Each row is one of 14 crystals of two elements, and the columns give the Fermi velocity, density and volume per atom. The numbers are calculated, using PBEsol as implemented in GPAW 26.7.0.

```
crystal,mean Fermi velocity (×10⁵ m/s),density (g/cm³),volume per atom (Å³)
GaSi2 (CdI2 type),12.6,4.5,15.635
TiCo (WC type),2.2,6.8,12.998
PtRu (R-3m),4.4,17.4,14.171
BaZn (CsCl type),6.4,5.3,31.941
HfSi (rock salt),4.4,9.2,18.694
Hg2Pt (P4/mmm),10.3,15.0,21.951
GaSe (rock salt),10.3,6.2,20.029
CeN (rock salt),2.3,8.2,15.543
ZrNi3 (Cu3Au type),1.2,8.8,12.624
Pt3Ru (P4/mmm),3.6,19.5,14.595
Ag3As (Pmm2),7.7,9.7,17.139
PdRu (P4/mmm),4.1,12.4,13.920
NiS (zinc blende),5.3,4.9,15.347
CrP (WC type),3.8,5.8,11.935
```

If you scan the Fermi velocity column, the top value belongs to GaSi2 with 12.6 ×10⁵ m/s and the bottom value to ZrNi3 with 1.2 ×10⁵ m/s. Roughly speaking, the crystals that have the larger volume per atom are also the ones with the higher Fermi velocity, though there are exceptions. One pair that breaks the pattern is BaZn and GaSi2. The volume per atom of BaZn is 31.941 Å³ and that of GaSi2 is 15.635 Å³, yet the Fermi velocity of BaZn, 6.4 ×10⁵ m/s, is lower than the 12.6 ×10⁵ m/s of GaSi2. Look also at CeN and PtRu. Here CeN has the larger volume per atom, 15.543 Å³ against 14.171 Å³, while its Fermi velocity, at 2.3 ×10⁵ m/s, is lower than that of PtRu, which is 4.4 ×10⁵ m/s. Take GaSi2 and CeN, with volume per atom values of 15.635 Å³ and 15.543 Å³. Those are nearly the same, but the Fermi velocity comes out as 12.6 ×10⁵ m/s for GaSi2 and 2.3 ×10⁵ m/s for CeN.